## Results for crystals of two elements: elastic constant C11, transverse speed of sound and Poisson's ratio

Collected below are the elastic constant C11, transverse speed of sound and Poisson's ratio of 12 crystals of two elements, obtained from PBE calculations carried out with Quantum ESPRESSO 7.5. As for the mean atomic mass, it follows from the formula alone and is not a product of the calculations.

```json
[
  {"crystal": "ZnAu3", "structure": "Cu3Au type", "mean atomic mass (u)": 164.1, "C11 (GPa)": 145, "transverse speed of sound (km/s)": 1.06, "Poisson's ratio": 0.43},
  {"crystal": "ZrH2", "structure": "I4/mmm", "mean atomic mass (u)": 31.1, "C11 (GPa)": 222, "transverse speed of sound (km/s)": 2.30, "Poisson's ratio": 0.40},
  {"crystal": "TaNb", "structure": "CsCl type", "mean atomic mass (u)": 136.9, "C11 (GPa)": 256, "transverse speed of sound (km/s)": 1.99, "Poisson's ratio": 0.38},
  {"crystal": "PbCl2", "structure": "fluorite", "mean atomic mass (u)": 92.7, "C11 (GPa)": 66, "transverse speed of sound (km/s)": 1.46, "Poisson's ratio": 0.36},
  {"crystal": "SrBr2", "structure": "fluorite", "mean atomic mass (u)": 82.5, "C11 (GPa)": 57, "transverse speed of sound (km/s)": 1.58, "Poisson's ratio": 0.34},
  {"crystal": "ZnTe", "structure": "rock salt", "mean atomic mass (u)": 96.5, "C11 (GPa)": 94, "transverse speed of sound (km/s)": 1.75, "Poisson's ratio": 0.34},
  {"crystal": "CuI", "structure": "zinc blende", "mean atomic mass (u)": 95.2, "C11 (GPa)": 50, "transverse speed of sound (km/s)": 1.63, "Poisson's ratio": 0.32},
  {"crystal": "Rb2S", "structure": "antifluorite", "mean atomic mass (u)": 67.7, "C11 (GPa)": 29, "transverse speed of sound (km/s)": 1.64, "Poisson's ratio": 0.29},
  {"crystal": "MnZn3", "structure": "Cu3Au type", "mean atomic mass (u)": 62.8, "C11 (GPa)": 122, "transverse speed of sound (km/s)": 2.51, "Poisson's ratio": 0.27},
  {"crystal": "PtAs2", "structure": "Pa-3", "mean atomic mass (u)": 115.0, "C11 (GPa)": 294, "transverse speed of sound (km/s)": 2.85, "Poisson's ratio": 0.25},
  {"crystal": "Si3Sn5", "structure": "P-43m", "mean atomic mass (u)": 84.7, "C11 (GPa)": 78, "transverse speed of sound (km/s)": 2.51, "Poisson's ratio": 0.25},
  {"crystal": "Li2S", "structure": "antifluorite", "mean atomic mass (u)": 15.3, "C11 (GPa)": 84, "transverse speed of sound (km/s)": 4.49, "Poisson's ratio": 0.18}
]
```

The Poisson's ratio ranges from 0.18 for Li2S to 0.43 for ZnAu3. Broadly speaking, transverse speed of sound and Poisson's ratio move in opposite directions: the crystals whose transverse speed of sound is higher mostly show a lower Poisson's ratio. A comparison of ZrH2 with CuI runs the other way. With 2.30 km/s against 1.63 km/s, the transverse speed of sound of ZrH2 is higher, while its Poisson's ratio, 0.40 against 0.32, is higher.